### Distance to the site's neighbours, gap between filled and empty levels and maximum atomic spin moment of point defects in crystals that contain oxygen: calculated values

The table lists the distance to the site's neighbours, gap between filled and empty levels and maximum atomic spin moment of 6 point defects in crystals that contain oxygen, as calculated with PBE in Quantum ESPRESSO 7.5.

| crystal | crystal structure | defect | mean distance to neighbours (Å) | gap between filled and empty levels (eV) | max. spin moment of an atom (μB) |
|---|---|---|---|---|---|
| ZrO2 | Ccce | 12.5% F, +1.5% biaxial strain in the (110) plane | 2.2352 | 0.000 | 0.17 |
| Hf2TiVO8 | Pm | In-doped, cell of 24 atoms | 2.1328 | 0.151 | 0.36 |
| La2YAlO6 | R-3 | 16.7% N | 2.0291 | 0.273 | 0.60 |
| Sr3Ti2O7 | I4/mmm | 14.3% N | 2.0197 | 0.000 | 0.57 |
| TaNbO5 | Pmc2_1 | 5% N | 2.0067 | 1.050 | 0.58 |
| Si2GeO6 | C2 | Al-doped, cell of 36 atoms | 1.7535 | 0.000 | 0.14 |

Crystals with a larger maximum atomic spin moment tend to have a larger gap between filled and empty levels as well. Against the trend, a larger maximum atomic spin moment is found for La2YAlO6 with 16.7% N than for TaNbO5 with 5% N (0.60 μB and 0.58 μB), whereas the gap between filled and empty levels of La2YAlO6 with 16.7% N is smaller: 0.273 eV, compared with 1.050 eV.